The following table reports calculated band gap and formation energy for 20 crystals of 5 elements, obtained with PBEsol in Quantum ESPRESSO. The column for the mean atomic mass contains values derived from the chemical formulae, not from the calculations.

```
crystal	mean atomic mass (u)	band gap (eV)	formation energy (eV/atom)
Ta2WMoCN (Pm)	111.3	0.0	-0.52
MgAu2SiSe3S (Cm)	89.4	0.4	-0.39
AlGaIn4Sb2P4 (Cm)	77.0	0.4	-0.21
Al4GaIn5As6P4 (Pm)	66.3	0.6	-0.30
Al2Ga4SbAs4P (C2)	65.4	0.6	-0.32
Ti2WMoSi4Ge4 (C2)	64.9	0.0	-0.41
Al2GaIn5Sb2N6 (Pm)	64.1	0.0	-0.31
Ba2ZrNb3Pb2O12 (I4mm)	62.5	0.0	-2.62
CaCu2GeSe2S2 (C2)	57.7	0.9	-0.69
HfTiNbVN4 (P2/m)	53.3	0.0	-1.55
Zr4TaV3C4N4 (P3m1)	50.2	0.0	-0.72
BaSrTiSnO6 (P4mm)	48.8	1.9	-2.77
Zr2HfTiS2O6 (C2)	47.4	1.3	-2.70
KNaTaNbO6 (Pmmm)	43.2	1.9	-2.65
BaNaCa5LiN2 (Amm2)	39.6	0.0	-0.46
SrCaScTcO6 (F-43m)	36.6	0.0	-2.69
Sc6Al3Ga2InN12 (P-1)	32.2	1.2	-1.33
SrCaLi4Nb4O14 (Amm2)	31.3	2.0	-2.77
Na2SnAsCO7 (P2_1/m)	30.3	0.0	-1.54
Mg3ZnSiSnO8 (R3m)	29.5	2.3	-2.35
```

A higher formation energy is, for most of the crystals, accompanied by a higher mean atomic mass. For BaNaCa5LiN2 and Ba2ZrNb3Pb2O12 the trend is reversed: BaNaCa5LiN2 has the higher formation energy of the two (−0.46 eV/atom against −2.62 eV/atom), while its mean atomic mass is lower (39.6 u against 62.5 u). The 8 crystals that contain oxygen have a mean formation energy of −2.51 eV/atom, compared with −0.60 eV/atom for the remaining crystals.